I've put the electron affinity and ionisation energy of 8 films with (11-20) faces that contain lead into the table below. The figures come from LDA calculations run in CP2K 2026.2. These calculations start from structures relaxed earlier with PBE.

```
crystal           crystal structure   film  electron affinity (eV)  ionisation energy (eV)
SiPbC2(11-20)                  P3m1  6.8 Å                    4.92                   5.065
Si5Pb3(11-20)                   R3m  4.3 Å                    4.51                   4.602
Si3PbC4(11-20)                 P3m1  8.1 Å                    4.19                   4.445
CaAl2SiPb(11-20)               P3m1  6.5 Å                    4.07                   4.123
SnPb4Se5(11-20)                R-3m  4.4 Å                    3.71                   4.974
MgPbSeS(11-20)                  R3m  8.1 Å                    3.64                   5.366
CdPbTeSe(11-20)                 R3m  6.5 Å                    3.64                   5.154
K2Pb2SbP(11-20)                P3m1  6.7 Å                    3.15                   3.662
```

The ionisation energy ranges from 3.662 eV for K2Pb2SbP(11-20) up to 5.366 eV for MgPbSeS(11-20). There is no obvious link between the ionisation energy and the electron affinity here. The 3 crystals that contain selenium have a mean ionisation energy of 5.165 eV, compared with 4.379 eV for the rest.